# Computed band gaps for crystals that contain oxygen

In Quantum ESPRESSO 7.5, with AM05, the band gaps were calculated for 7 crystals that contain oxygen, and the table reports the results. Before these calculations, all structures were relaxed with r2SCAN. The mean atomic mass is not a calculated result but follows from the formula.

```
crystal,structure,band gap (eV),mean atomic mass (u)
LiCNO,R3m,4.8,12
TiSi2GeO8,Immm,1.6,25
KYSn2O6,Fm-3m,1.5,46
NaBiO3,R-3,1.3,56
Ba3GeO,Pm-3m,0.0,100
La2ScTiO6,Fm-3m,0.0,47
VInPb2O6,P4/mmm,0.0,68
```

Taken over the whole table, a smaller band gap is mostly found together with a higher mean atomic mass. The tendency does not hold for NaBiO3 and La2ScTiO6. Of the two, NaBiO3 has the higher mean atomic mass (56 u against 47 u), while its band gap is larger: 1.3 eV against 0.0 eV.